## Calculated volume per atom, band gap and formation energy for crystals that contain oxygen

For 6 crystals that contain oxygen, we calculated the volume per atom, band gap and formation energy with PBEsol, using the unnamed code. The results are collected in the table that follows. Only the mean atomic mass does not come from the calculations, since it is determined by the formula.

```
crystal     structure  volume per atom (Å³)  band gap (eV)  formation energy (eV/atom)  mean atomic mass (u)
TiO2           rutile                 10.33           1.87                     -3.1141                  26.6
Zr3SiO8          Pmmm                 10.14           1.43                     -2.9569                  35.8
HfAu2PbO4       P-3m1                 16.17           0.00                     -1.2220                 105.5
Mg2TaO3         P-3m1                  9.67           0.00                     -2.3232                  46.3
Zn5Cd2GeO8       P3m1                 13.22           0.00                     -1.2114                  47.0
LuScFe4O8        C2/m                 11.64           0.00                     -1.9659                  40.8
```

Of all the crystals in the table, Zn5Cd2GeO8 has the highest formation energy, at -1.2114 eV/atom, and TiO2 has the lowest, at -3.1141 eV/atom. Crystals with a higher mean atomic mass tend to have a higher formation energy as well. The tendency does not hold everywhere. Compared with Zn5Cd2GeO8, HfAu2PbO4 has a higher mean atomic mass (105.5 u against 47.0 u) but a lower formation energy (-1.2220 eV/atom against -1.2114 eV/atom). Although Mg2TaO3 and Zn5Cd2GeO8 share almost the same mean atomic mass, 46.3 u and 47.0 u, the formation energy of Mg2TaO3 is -2.3232 eV/atom and that of Zn5Cd2GeO8 is -1.2114 eV/atom.

As a rule, PBEsol underestimates band gaps compared with measurement.